The table lists 14 crystals of four elements with their density, volume per atom and net spin moment per atom, calculated with PBEsol in GPAW 26.7.0.

```
crystal      structure  density (g/cm³)  volume per atom (Å³)  net moment per atom (μB)
Ta6VSiC4         P-6m2             13.1                  12.8                     0.113
Hf4NbCrN6        P-3m1             12.1                  10.8                     0.151
Fe2SnPbO6        Fm-3m              8.0                  11.1                     0.648
NbCrCN             R3m              7.3                   9.7                     0.455
MnAlCoNi          P4mm              7.1                  11.6                     1.133
HfTi2TaO8         Cmmm              7.1                  11.3                     0.078
MnIn4FeO8        F-43m              6.4                  13.0                     0.654
LaCrTeO6         P-31c              5.8                  13.2                     0.333
NaMnFeAs2         Cmme              5.5                  17.1                     0.598
Mn2Cd2Te3Se         Cm              5.4                  30.5                     1.250
Sc4MnZnSe8       F-43m              4.7                  23.3                     0.357
NbCr2AlS6           R3              4.1                  17.0                     0.404
BaTiCuH6         F-43m              3.9                  12.1                     0.114
K2NaFeF6         Fm-3m              3.1                  14.3                     0.500
```

The largest volume per atom in the table is found for Mn2Cd2Te3Se (30.5 Å³), the smallest for NbCrCN (9.7 Å³). As a rule, the density falls as the volume per atom rises in this table. NaMnFeAs2 and BaTiCuH6 run against this. NaMnFeAs2 has the larger volume per atom (17.1 Å³ against 12.1 Å³), but its density, 5.5 g/cm³, is higher than the 3.9 g/cm³ of BaTiCuH6. Although the volume per atom of NaMnFeAs2 is larger than that of BaTiCuH6, its density is higher. The mean atomic mass is 57 u for NaMnFeAs2 and 28 u for BaTiCuH6, and since density is mean atomic mass over volume per atom, the heavier atoms explain the result.